# The volume per atom and formation energy of crystals of space group Imm2

For 14 crystals of space group Imm2, the volume per atom and formation energy come from calculations with MACE-MPA-0 in MACE 0.3.16. The table collects them. The mean atomic mass column is not computed. It is fixed by the chemical formula.

```
crystal,mean atomic mass (u),volume per atom (Å³),formation energy (eV/atom)
Zn2SiH2O5,24,11.99,-1.89
CaMgCuO3,29,11.63,-2.05
MgSc3,40,24.16,0.03
MgZn2S3,42,21.16,-1.01
HfNbSiO6,44,9.77,-2.60
Al2BSbAs2,56,21.66,-0.11
Hf2Ti2VN5,57,10.40,-1.63
TaNb3N4,64,10.86,-1.09
Si3GeSn2,66,25.39,0.12
Al3BiAsP,66,24.98,-0.28
ScTaPb2O6,74,14.19,-2.53
Nb4SiGe2Sn3,90,21.10,0.03
AlIn2Sb2As,96,31.46,-0.17
La2InSi2Pb,109,27.28,-0.39
```

At the top of the range in formation energy is Si3GeSn2, with 0.12 eV/atom. At the bottom is HfNbSiO6, with -2.60 eV/atom. As a tendency, the volume per atom is larger in crystals whose formation energy is higher.

Nb4SiGe2Sn3 and La2InSi2Pb go against this. Nb4SiGe2Sn3 has a higher formation energy (0.03 eV/atom against -0.39 eV/atom), yet its volume per atom is smaller (21.10 Å³ against 27.28 Å³). The mean formation energy is -2.27 eV/atom for the 4 crystals that contain oxygen, and -0.45 eV/atom for the others.